### Computed Poisson's ratio and formation energy of crystals of space group Cmc2_1

The table covers 8 crystals of space group Cmc2_1. Their Poisson's ratio and formation energy were not measured but calculated, using SevenNet-l3i5 as implemented in SevenNet.

| crystal | Poisson's ratio | formation energy (eV/atom) |
|---|---|---|
| Ag2SiSe3 | 0.3887 | -0.2714 |
| In4CO4 | 0.3320 | -0.9404 |
| LaTaN2F2 | 0.3103 | -2.2180 |
| Ga2InSb3 | 0.2912 | -0.1288 |
| LaSbO4 | 0.2908 | -2.3513 |
| BaSrCdP2 | 0.2816 | -0.9281 |
| B3AsP2 | 0.2622 | -0.2672 |
| YTaO4 | 0.2491 | -3.1839 |

Knowing the formation energy of a crystal here gave no clear indication of its Poisson's ratio.